## Computed Fermi velocity and density of states near the Fermi level for crystals that contain nitrogen

This table lists the Fermi velocity and density of states near the Fermi level of 14 crystals that contain nitrogen, calculated with PW91 in FLEUR. All geometries were relaxed with PBE first, and the values here were calculated on those. The mean atomic mass isn't a calculated result. It follows directly from the formula.

| crystal | structure | mean atomic mass (u) | mean Fermi velocity (×10⁵ m/s) | DOS within 0.2 eV of the Fermi level (states/eV per atom) |
|---|---|---|---|---|
| TaN | NiAs type | 97 | 4.069 | 0.170 |
| HfTaCN | P3m1 | 96 | 4.841 | 0.199 |
| HfN | NiAs type | 96 | 4.942 | 0.263 |
| TaMoN2 | Imm2 | 76 | 4.830 | 0.358 |
| NbWCN | P3m1 | 76 | 3.801 | 0.260 |
| TaNbCN | Pmm2 | 75 | 3.670 | 0.548 |
| TaNbCN | P3m1 | 75 | 3.662 | 0.518 |
| ZrHfCN | P3m1 | 74 | 5.088 | 0.317 |
| TaCrCN | Pmm2 | 65 | 3.108 | 0.201 |
| MoN | WC type | 55 | 6.115 | 0.561 |
| AlFeSbN | P3m1 | 55 | 5.032 | 0.563 |
| NbN | NiAs type | 53 | 4.495 | 0.205 |
| ZrN | rock salt | 53 | 10.091 | 0.337 |
| AlFeAsN | P3m1 | 43 | 2.955 | 0.812 |

ZrN comes out on top for Fermi velocity with 10.091 ×10⁵ m/s, while AlFeAsN sits at the bottom with 2.955 ×10⁵ m/s. Sorting by mean atomic mass doesn't bring the Fermi velocity into any clear order here.